**Calculated values of lattice parameter a and band gap for crystals of space group I-42m that contain tellurium**

I ran r2SCAN calculations in GPAW for 17 crystals of space group I-42m that contain tellurium, and the table gives the lattice parameter a and band gap that came out of them.

<table>
<tr><th>crystal</th><th>a (Å)</th><th>band gap (eV)</th></tr>
<tr><td>ZnCu2SiTe4</td><td>5.97</td><td>0.49</td></tr>
<tr><td>ZnCu2GeTe4</td><td>6.02</td><td>0.00</td></tr>
<tr><td>Zn2GaCuTe4</td><td>6.06</td><td>1.18</td></tr>
<tr><td>Al2CuAgTe4</td><td>6.09</td><td>1.01</td></tr>
<tr><td>CdCu2SiTe4</td><td>6.14</td><td>0.75</td></tr>
<tr><td>MnCu2SnTe4</td><td>6.17</td><td>0.00</td></tr>
<tr><td>CdCu2GeTe4</td><td>6.17</td><td>0.16</td></tr>
<tr><td>Mg2GaCuTe4</td><td>6.22</td><td>1.28</td></tr>
<tr><td>Li2HgSiTe4</td><td>6.23</td><td>1.18</td></tr>
<tr><td>CdCu2SnTe4</td><td>6.24</td><td>0.18</td></tr>
<tr><td>CdCu2PbTe4</td><td>6.29</td><td>0.00</td></tr>
<tr><td>Au2HgSiTe4</td><td>6.35</td><td>0.00</td></tr>
<tr><td>CdAu2GeTe4</td><td>6.36</td><td>0.00</td></tr>
<tr><td>LiAlCd2Te4</td><td>6.48</td><td>2.07</td></tr>
<tr><td>CaCu2GeTe4</td><td>6.52</td><td>0.80</td></tr>
<tr><td>NaAlCd2Te4</td><td>6.76</td><td>1.67</td></tr>
<tr><td>Tl2CdGeTe4</td><td>8.55</td><td>0.69</td></tr>
</table>

The series CdCu2SiTe4 0.75 eV, CdCu2GeTe4 0.16 eV, CdCu2SnTe4 0.18 eV, CdCu2PbTe4 0.00 eV differs in a single element, taken from successive rows of one group, yet the band gap does not move steadily one way. There is no clear tendency linking the lattice parameters a and the band gaps of these crystals. The mean band gap is 1.58 eV for the 3 crystals that contain aluminium and 0.48 eV for all other crystals here. Compare ZnCu2GeTe4 with Zn2GaCuTe4. With 6.02 Å and 6.06 Å, the two are almost alike in lattice parameter a, yet the band gap is 0.00 eV for ZnCu2GeTe4 and 1.18 eV for Zn2GaCuTe4.